Mean nearest-neighbour distance, formation energy and density across crystals of space group Imma

This table holds mean nearest-neighbour distance, formation energy and density for 14 crystals of space group Imma, all calculated in MACE 0.3.16 at the MACE-MPA-0 level.

| crystal | mean nearest-neighbour distance (Å) | formation energy (eV/atom) | density (g/cm³) |
|---|---|---|---|
| CaTiO3 | 2.044 | −3.285 | 3.92 |
| Mg2TiO4 | 1.989 | −3.019 | 3.45 |
| LiGaO2 | 2.020 | −2.011 | 5.09 |
| Zr2SiN4 | 2.012 | −1.116 | 5.27 |
| Sr2ZrHfP4 | 2.747 | −1.070 | 5.14 |
| TiCrCuS4 | 2.318 | −0.906 | 3.89 |
| TiSnSe4 | 2.612 | −0.697 | 5.13 |
| Na2BiSbSe4 | 2.961 | −0.695 | 5.33 |
| VSnS4 | 2.425 | −0.559 | 3.82 |
| Sr2BiSb2P | 2.820 | −0.555 | 5.49 |
| MoSnS4 | 2.477 | −0.431 | 4.28 |
| FeNiB2 | 1.947 | −0.270 | 7.20 |
| AlCuIr | 2.511 | −0.161 | 10.80 |
| SiPb2N4 | 2.002 | 0.309 | 9.17 |

In this set, mean nearest-neighbour distance does not follow density in any clear way. The density of LiGaO2 and TiSnSe4 is almost equal, 5.09 g/cm³ and 5.13 g/cm³. Their mean nearest-neighbour distance differs clearly: 2.020 Å against 2.612 Å.